### Results for formation energy, minimum direct gap, mean nearest-neighbour distance and density of crystals of space group R-3m

Below, 8 crystals of space group R-3m are listed together with their formation energy, minimum direct gap, mean nearest-neighbour distance and density, which were obtained from r2SCAN+rVV10 calculations in VASP.

| crystal | formation energy (eV/atom) | minimum direct gap (eV) | mean nearest-neighbour distance (Å) | density (g/cm³) |
|---|---|---|---|---|
| Pb4P2Te2S5 | -0.3485 | 0.28 | 2.8369 | 6.6 |
| CdCl2 | -1.3950 | 4.26 | 2.6426 | 4.1 |
| ScInN2 | -1.1349 | 3.02 | 2.2734 | 6.5 |
| PbSb2Te4 | -0.2280 | 0.48 | 3.0903 | 6.8 |
| LiHF2 | -2.5054 | 9.33 | 1.3492 | 2.4 |
| LiInS2 | -1.1552 | 2.31 | 2.6367 | 4.2 |
| LiInSe2 | -0.9905 | 1.49 | 2.7664 | 5.4 |
| LiInO2 | -2.0087 | 3.17 | 2.2010 | 5.9 |

For PbSb2Te4 a formation energy of -0.2280 eV/atom was obtained, the highest in the set, and for LiHF2 one of -2.5054 eV/atom, the lowest. A tendency is seen for the minimum direct gap to fall as the formation energy rises: a higher formation energy mostly goes with a smaller minimum direct gap. Against the trend, a higher formation energy is found for CdCl2 than for LiInO2 (-1.3950 eV/atom and -2.0087 eV/atom), whereas the minimum direct gap of CdCl2 is larger: 4.26 eV, compared with 3.17 eV. Averaged over the 4 crystals that contain lithium, the formation energy is -1.6649 eV/atom, while the remaining crystals average -0.7766 eV/atom. The formation energy is seen to rise at every step of the series LiInO2 -2.0087 eV/atom, LiInS2 -1.1552 eV/atom, LiInSe2 -0.9905 eV/atom, in which a single element is replaced by the next one down its group.